Volume per atom and maximum atomic spin moment of crystals that contain manganese: calculated values

The table lists the volume per atom and maximum atomic spin moment of 9 crystals that contain manganese, as calculated at the PBE level with VASP.

```
crystal	structure	volume per atom (Å³)	max. spin moment of an atom (μB)
PrMnCo	Ima2	15.89	2.5
MnCoAsP7	Cc	15.32	0.0
La2Mn2Ni	Cmce	21.16	2.9
Sc2Mn9Co3P7	Pm	12.12	2.5
MnAuSb	I-4m2	22.22	4.1
Ca2Mn2N	P4/mmm	19.19	3.9
MnFeP	Pnma	11.22	2.5
Mn2PCl	P-6m2	17.31	3.7
MnNi3C3	Pnma	9.55	2.8
```

The extremes of the volume per atom are given by MnAuSb with 22.22 Å³ at the upper end and by MnNi3C3 with 9.55 Å³ at the lower end. Crystals with a larger maximum atomic spin moment tend to have a larger volume per atom as well. Not every pair fits. For MnNi3C3 the maximum atomic spin moment is 2.8 μB and the volume per atom is 9.55 Å³. For MnCoAsP7 they are 0.0 μB and 15.32 Å³. The volume per atom of MnNi3C3 is smaller, although its maximum atomic spin moment is larger. The volumes from PBE usually exceed the measured values slightly. The densities are therefore slightly too low.